### Computed longitudinal speed of sound, elastic constant C33, band gap and elastic constant C12 of crystals of space group I-4m2 that contain phosphorus

The table lists the longitudinal speed of sound, elastic constant C33, band gap and elastic constant C12 of 11 crystals of space group I-4m2 that contain phosphorus. All values were calculated with PBEsol in Quantum ESPRESSO 7.5.

| crystal | longitudinal speed of sound (km/s) | C33 (GPa) | band gap (eV) | C12 (GPa) |
|---|---|---|---|---|
| In3SbP2 | 4.2 | 79.4 | 0.000 | 28.6 |
| In3As2P | 4.3 | 83.2 | 0.000 | 28.4 |
| AlIn2SbP2 | 4.7 | 83.0 | 0.377 | 30.6 |
| Ga3SbP2 | 5.2 | 111.8 | 0.451 | 25.3 |
| AlGa2As2P | 5.5 | 117.4 | 1.259 | 28.0 |
| Al2GaSbP2 | 5.8 | 110.7 | 0.923 | 29.3 |
| Al2BAs2P | 6.7 | 167.5 | 0.641 | 31.2 |
| InB2P3 | 7.2 | 240.1 | 0.000 | 56.2 |
| Al3P2N | 8.3 | 129.5 | 0.795 | 57.3 |
| GaB2P3 | 8.6 | 261.6 | 0.352 | 34.5 |
| AlB2P3 | 9.6 | 268.0 | 0.439 | 34.0 |

- In most pairs of crystals, the one with the higher longitudinal speed of sound also had the higher elastic constant C12.
- Not every pair followed it. Ga3SbP2 had a higher longitudinal speed of sound than In3SbP2 (5.2 km/s against 4.2 km/s), but an elastic constant C12 of 25.3 GPa, which was lower than the 28.6 GPa of In3SbP2.
- The highest elastic constant C12 in the table belonged to Al3P2N (57.3 GPa), the lowest to Ga3SbP2 (25.3 GPa).
- For the series AlB2P3 34.0 GPa, GaB2P3 34.5 GPa, InB2P3 56.2 GPa, where one element was replaced by the next heavier one in its group each time, the elastic constant C12 rose throughout.
- The 4 crystals that contain antimony had a mean elastic constant C12 of 28.5 GPa, the others one of 38.5 GPa.

The band gaps here were computed with PBEsol, which usually gives smaller values than measurement.